**Band gap, electron affinity, ionisation energy and surface energy of films that contain phosphorus**

We ran PBE calculations in Quantum ESPRESSO for 12 films that contain phosphorus, and the table gives their band gap, electron affinity, ionisation energy and surface energy.

| crystal | crystal structure | film | band gap (eV) | electron affinity (eV) | ionisation energy (eV) | surface energy (J/m²) |
|---|---|---|---|---|---|---|
| In3Sb2P(11-20) | P3m1 | 9.1 Å | 0.8 | 4.0 | 4.76 | 0.3 |
| Ga2In2AsP3(11-20) | R3m | 4.1 Å | 1.8 | 3.6 | 5.46 | 0.4 |
| Ga2InAsP2(100) | Imm2 | 4.0 Å | 1.8 | 3.6 | 5.38 | 0.5 |
| Ga5As3P2(11-20) | R3m | 4.0 Å | 1.7 | 3.7 | 5.37 | 0.5 |
| Ga5As4P(11-20) | R3m | 8.1 Å | 1.1 | 3.9 | 5.03 | 0.6 |
| AlGa4P5(100) | I-4m2 | 3.9 Å | 2.0 | 3.7 | 5.69 | 0.6 |
| AlIn2AsP2(11-20) | P3m1 | 6.2 Å | 0.7 | 4.6 | 5.30 | 0.7 |
| Ga5SbP4(100) | Imm2 | 6.0 Å | 0.4 | 4.8 | 5.24 | 0.7 |
| AlP(10-10) | wurtzite | 10.1 Å | 1.8 | 3.9 | 5.69 | 0.8 |
| Al2Ga3P5(100) | I-4m2 | 7.8 Å | 1.3 | 4.2 | 5.52 | 0.8 |
| Al2GaP3(010) | Cc | 5.8 Å | 0.5 | 5.1 | 5.58 | 0.9 |
| BP(110) | zinc blende | 9.6 Å | 0.5 | 5.1 | 5.59 | 2.0 |

There is a tendency for the surface energy to be higher in crystals whose electron affinity is larger. Compare In3Sb2P(11-20) with AlGa4P5(100). With 4.0 eV, In3Sb2P(11-20) has a larger electron affinity than AlGa4P5(100) (3.7 eV), and still its surface energy of 0.3 J/m² is lower than that of AlGa4P5(100), which is 0.6 J/m².